## Calculated mean nearest-neighbour distance, formation energy and band gap of crystals that contain oxygen

This page collects calculated mean nearest-neighbour distance, formation energy and band gap for 10 crystals that contain oxygen. The calculations were carried out in VASP 6.6.1 at the r2SCAN+rVV10 level.

```
crystal       structure  mean nearest-neighbour distance (Å)  formation energy (eV/atom)  band gap (eV)
PdO2          CdI2 type                                 2.01                     -0.5220            1.1
Sn4Te2Se3SO2         Pm                                 2.41                     -0.5358            0.0
Zn3GeO4             R3m                                 1.97                     -1.4556            0.6
ZnO            P4_2/mnm                                 1.94                     -1.6535            1.2
MgGeO2           P4/nmm                                 2.03                     -1.7952            1.0
Al2Ge2O5          P-3m1                                 2.05                     -1.9229            0.0
Al2SeO2          I4/mmm                                 2.12                     -2.0809            0.0
TiWO5              I4mm                                 1.85                     -2.5691            1.1
LiNbO3             P4mm                                 1.94                     -2.6492            2.2
LaNbSiGeO8        I-4m2                                 1.79                     -2.8053            2.7
```

Mean nearest-neighbour distance and band gap tend to run in opposite directions: where the mean nearest-neighbour distance is larger, the band gap is mostly smaller. This does not hold for every pair. ZnO has a larger mean nearest-neighbour distance than TiWO5 (1.94 Å against 1.85 Å), but a larger band gap (1.2 eV against 1.1 eV).